Each row of the table is one of 9 films that contain sodium. The band gap, ionisation energy and electron affinity are given for each. The calculations used PBE and were run in SIESTA. Before these calculations, each structure was relaxed with PBEsol.

```
crystal,crystal structure,film,band gap (eV),ionisation energy (eV),electron affinity (eV)
NaMgF3(100),Pnma,5.5 Å,5.97,7.54,1.57
Na2Li3Br5(001),–,"14 Å, Na at the surface",5.18,5.96,0.78
NaNbO3(11-20),R3c,5.5 Å,3.30,5.53,2.23
Na2Li2TeSe(11-20),R3m,7.1 Å,2.35,4.40,2.06
NaLaS2(110),I4_1/amd,6.1 Å,1.82,4.06,2.24
NaSi2(001),P4_132,6.4 Å,0.22,3.91,3.68
NaS(11-20),P6_3/mmc,8.9 Å,1.46,3.77,2.31
Na3AlP2(001),Ibam,6.7 Å,0.99,3.67,2.68
NaScZn4N4(100),P2/m,5.8 Å,1.15,3.38,2.23
```

Now compare electron affinity and band gap. Crystals with a larger electron affinity mostly have a smaller band gap. This is a tendency, not a strict rule. Not every pair follows the trend. For NaLaS2(110) the electron affinity is 2.24 eV and the band gap is 1.82 eV. For NaScZn4N4(100) they are 2.23 eV and 1.15 eV. So NaLaS2(110) has the larger electron affinity, but its band gap is larger.